Crystals of space group R3m: density of states near the Fermi level and volume per atom

I ran r2SCAN+rVV10 calculations in the unnamed code for 18 crystals of space group R3m, and the table collects the resulting density of states near the Fermi level and volume per atom. The mean atomic mass is not a result of the calculations. I read it off the formula.

```
crystal,DOS within 0.2 eV of the Fermi level (states/eV per atom),volume per atom (Å³),mean atomic mass (u)
Cu2HN,0.1,9.44,36
GeSn4C3,0.1,18.60,73
GeSn5C4,0.1,18.02,71
Si3Ge2Sn2C3,0.2,16.14,50
Ag2HN,0.2,12.98,58
GePb4C3,0.2,21.41,117
Si4GeC3,0.2,13.34,28
Si3Sn2Pb2C3,0.2,18.31,77
GePb5C4,0.2,20.74,116
CuGeAsTe,0.3,24.21,85
SnPbTeSe2,0.3,29.19,122
CuAgPdSn,0.3,16.05,99
SnGeSiC,0.3,17.40,58
NiCuAgSn,0.4,14.93,87
TiVCN,0.4,9.20,31
TaSnPbC,0.5,22.34,130
CoNiPtSi3,0.5,13.38,66
SiPbBi2,0.5,34.18,163
```

Crystals with a larger volume per atom mostly turn out to have a higher mean atomic mass as well. The rule does not hold for GeSn4C3 compared with CuAgPdSn. Its volume per atom is larger (18.60 Å³ versus 16.05 Å³), but its mean atomic mass is lower (73 u versus 99 u). The 3 crystals that contain nitrogen average 10.54 Å³ in volume per atom. The remaining ones average 19.88 Å³. These calculations do not show which of the crystals can be made in practice. Some of them exist only on paper.